Calculated minimum direct gaps of crystals that contain barium

We calculated the minimum direct gaps of 8 crystals that contain barium with G0W0@PBE in ABINIT. The results are collected in the table. Before these calculations, all structures had been relaxed with PBEsol. Only the chemical formula is needed for the mean atomic mass, so it is not a result of the calculations.

```json
[
  {"crystal": "BaSrF4", "structure": "P4/mmm", "minimum direct gap (eV)": 9.85, "mean atomic mass (u)": 50.16},
  {"crystal": "BaZrO3", "structure": "cubic perovskite", "minimum direct gap (eV)": 4.85, "mean atomic mass (u)": 55.31},
  {"crystal": "BaF2", "structure": "fluorite", "minimum direct gap (eV)": 9.80, "mean atomic mass (u)": 58.44},
  {"crystal": "BaSr2S3", "structure": "P-3m1", "minimum direct gap (eV)": 4.05, "mean atomic mass (u)": 68.12},
  {"crystal": "BaHfS3", "structure": "P3m1", "minimum direct gap (eV)": 2.70, "mean atomic mass (u)": 82.40},
  {"crystal": "BaS", "structure": "rock salt", "minimum direct gap (eV)": 3.64, "mean atomic mass (u)": 84.70},
  {"crystal": "Ba2SbI", "structure": "P3m1", "minimum direct gap (eV)": 2.42, "mean atomic mass (u)": 130.83},
  {"crystal": "BaTe", "structure": "rock salt", "minimum direct gap (eV)": 2.97, "mean atomic mass (u)": 132.47}
]
```

The minimum direct gap and the mean atomic mass tend to run in opposite directions: a larger minimum direct gap usually comes with a lower mean atomic mass. The tendency fails for BaF2 and BaZrO3. Although BaF2 has the larger minimum direct gap, 9.80 eV against 4.85 eV, its mean atomic mass of 58.44 u is higher than the 55.31 u of BaZrO3. Of the crystals listed, BaSrF4 has the largest minimum direct gap (9.85 eV) and Ba2SbI the smallest (2.42 eV).